For 8 crystals that contain selenium the table gives effective hole mass, band gap and effective electron mass. The numbers were calculated with LDA, run in PySCF. Structure relaxation was done first, with r2SCAN+rVV10, and the values here build on those structures. The formula alone gives the mean atomic mass. It does not depend on the calculations.

\begin{tabular}{lrrrr}
\hline
crystal & hole mass (mₑ) & mean atomic mass (u) & band gap (eV) & electron mass (mₑ) \\
\hline
Ge4TeSe3 (P2\_1/m) & 0.461 & 81.88 & 0.603 & 0.2 \\
WSe2 (P6\_3/mmc) & 0.800 & 113.93 & 0.981 & 0.5 \\
Ge2TeSe (Pmc2\_1) & 0.399 & 87.96 & 0.510 & 0.2 \\
Pb4Bi4Te5Se5 (Pm) & 0.223 & 149.87 & 0.528 & 0.1 \\
Mo4Te7Se (P3m1) & 1.378 & 113.00 & 0.401 & 0.8 \\
Sn4Se3S (Pm) & 0.331 & 92.98 & 0.583 & 0.2 \\
PtSnSe2S2 (Pm) & 0.441 & 89.31 & 0.612 & 0.4 \\
MoTeSe (P6\_3mc) & 1.028 & 100.84 & 0.662 & 0.6 \\
\hline
\end{tabular}

The band gap spans from Mo4Te7Se, at 0.401 eV, to WSe2, at 0.981 eV. Sorting by band gap does not put the effective electron mass in any recognisable order. Split the table: the 5 crystals that contain tellurium average 0.541 eV in band gap, the remaining ones 0.725 eV.